## Crystals that contain oxygen and their calculated band gap, mean nearest-neighbour distance and density

The band gap, mean nearest-neighbour distance and density given here for 13 crystals that contain oxygen were obtained by calculation, with PBEsol as the method and GPAW 26.7.0 as the code.

```
crystal	structure	band gap (eV)	mean nearest-neighbour distance (Å)	density (g/cm³)
TiO2	P6_3/mmc	3.322	1.808	1.822
GeO2	P4_32_12	3.199	1.770	3.927
MgZnO2	Pmm2	1.471	1.971	4.255
Ca2TiSnO6	P4mm	2.044	2.035	4.572
CuScO2	P6_3/mmc	2.340	1.898	4.635
WSnO5	I4mm	2.170	1.853	4.898
TiFe3O6	R3	0.000	1.928	5.303
SrSnO2	R3m	1.881	2.198	5.358
Sr2TiMnO6	Fm-3m	0.812	2.062	5.491
HfGeO3	Amm2	2.399	1.959	7.195
FePb2BiO6	P4/mmm	0.000	2.111	9.472
PdPb2O3	Immm	0.000	2.182	10.294
PtTeO	P3m1	0.000	2.402	11.733
```

In general, a larger band gap goes along with a smaller mean nearest-neighbour distance in these crystals, with some exceptions. Not every pair fits the tendency. The band gap of SrSnO2 (1.881 eV) is larger than that of TiFe3O6 (0.000 eV), but the mean nearest-neighbour distance of SrSnO2, 2.198 Å, is larger than the 1.928 Å found for TiFe3O6. As is common for PBEsol, the calculated band gaps are typically smaller than measured band gaps.